### Computed change in volume per atom and maximum gap near the Fermi level of point defects in crystals that contain hafnium

For 7 point defects in crystals that contain hafnium, change in volume per atom and maximum gap near the Fermi level were calculated with rev-vdW-DF2 in CP2K 2026.2 and are tabulated below.

```
crystal	crystal structure	defect	change in volume (%)	max. gap near the Fermi level (eV)
HfSeS	Cm	16.7% N	-2.801	0.8
HfS3	P2_1/m	Nb-doped, cell of 48 atoms	-0.587	0.9
ZrHfS4	P2/m	Cl-doped, +2% biaxial strain in the (100) plane, cell of 24 atoms	0.378	1.0
Ba2HfTiO6	Fm-3m	Zr-doped, cell of 40 atoms	0.475	2.3
ZrHfSnS6	P3m1	Se-doped, cell of 36 atoms	0.769	0.8
HfSn3O8	C222	Sb-doped, cell of 48 atoms	0.947	1.6
Hf2Se3S	Pm	Te-doped, cell of 24 atoms	1.955	0.4
```

Te-doped Hf2Se3S has the largest change in volume per atom (1.955 %), HfSeS with 16.7% N the smallest (-2.801 %). No clear trend links the change in volume per atom to the maximum gap near the Fermi level for these crystals.